# Calculated volume per atom and minimum optical phonon frequency for crystals of space group R-3

The volume per atom and minimum optical phonon frequency in this table come from PBE calculations in Quantum ESPRESSO and cover 9 crystals of space group R-3. I took the mean atomic mass straight from the formula, not from the calculations.

| crystal | volume per atom (Å³) | min. optical phonon at Γ (cm⁻¹) | mean atomic mass (u) |
|---|---|---|---|
| C | 5.64 | 710 | 12.01 |
| CaSnB2O6 | 11.33 | 164 | 27.64 |
| CdTiO3 | 12.19 | 105 | 41.65 |
| LiBiO3 | 13.05 | 82 | 52.78 |
| ZnPtF6 | 13.26 | 122 | 46.81 |
| Si | 18.21 | 131 | 28.09 |
| CsNbF6 | 20.43 | 29 | 42.48 |
| CsBiF6 | 21.11 | 42 | 56.98 |
| CaPdBr6 | 29.98 | 52 | 78.24 |

Of all entries, C has the highest minimum optical phonon frequency, at 710 cm⁻¹, and CsNbF6 has the lowest, at 29 cm⁻¹. On the whole, minimum optical phonon frequency falls as volume per atom rises in this table, with some exceptions. Si does not fit the trend. Compared with CdTiO3, its volume per atom is larger (18.21 Å³ against 12.19 Å³), while its minimum optical phonon frequency is higher (131 cm⁻¹ against 105 cm⁻¹).